**Results for crystals that contain tungsten: volume per atom and shear modulus**

For 14 crystals that contain tungsten, the table gives the volume per atom and shear modulus calculated with PET-MAD-S 1.6+D3(BJ) in UPET 0.3.1.

```
crystal     structure  volume per atom (Å³)  shear modulus (GPa)
GaCuW2O8           P2                  10.6                 51.2
W3MoO8           Imm2                  11.7                 59.5
W2MoSi4Ge2         C2                  13.6                150.1
W4Se5O3            Cm                  17.4                 30.7
W2MoSeS5           Cm                  18.3                 39.1
W3Se2S4            Cm                  18.7                 36.9
WMoSe2S2        P-6m2                  19.2                 44.1
WMoTeS3            Cm                  19.7                 32.5
WMoSe3S            Pm                  20.1                 34.5
WMoTe2S2           Cm                  21.3                 38.0
W2TeSe3         P-6m2                  21.8                 28.5
WMoTeSe3       Pmc2_1                  21.9                 32.4
WTeSe           P-6m2                  23.0                 25.2
WMoTe2Se2      Pmn2_1                  23.3                 24.8
```

The table shows a tendency for a higher shear modulus to go along with a smaller volume per atom. One exception is WMoTe2S2: its shear modulus is higher than that of W4Se5O3 (38.0 GPa against 30.7 GPa), yet its volume per atom is larger (21.3 Å³ against 17.4 Å³). Of all entries, WMoTe2Se2 has the largest volume per atom, at 23.3 Å³, and GaCuW2O8 the smallest, at 10.6 Å³. Volume per atom averages 13.2 Å³ among the 3 crystals that contain oxygen and 20.1 Å³ among the others.